This table gives work function and density of states near the Fermi level for 6 sheets that contain tellurium. They were computed in GPAW at the PBEsol level. Structures used here come from an earlier relaxation with PBE+D3(BJ).

| crystal | form | work function (eV) | DOS within 0.2 eV of the Fermi level (states/eV per atom) |
|---|---|---|---|
| ZrHf2Te3Se3 | 2 layers | 4.979 | 0.20 |
| ZrTeSe | single layer | 4.964 | 0.27 |
| HfTeSe | 5 layers | 4.949 | 0.22 |
| SiTe2 | parallel, Te over a deeper Te | 4.818 | 0.47 |
| HfTe2 | parallel, Te over Hf | 4.751 | 0.27 |
| HfTe3 | 3 layers | 4.721 | 0.33 |

Across the table, the work function tends to be smaller in crystals whose density of states near the Fermi level is higher. ZrTeSe and HfTeSe go against this tendency. The density of states near the Fermi level of ZrTeSe is higher (0.27 states/eV per atom against 0.22 states/eV per atom), yet its work function is larger: 4.964 eV against 4.949 eV.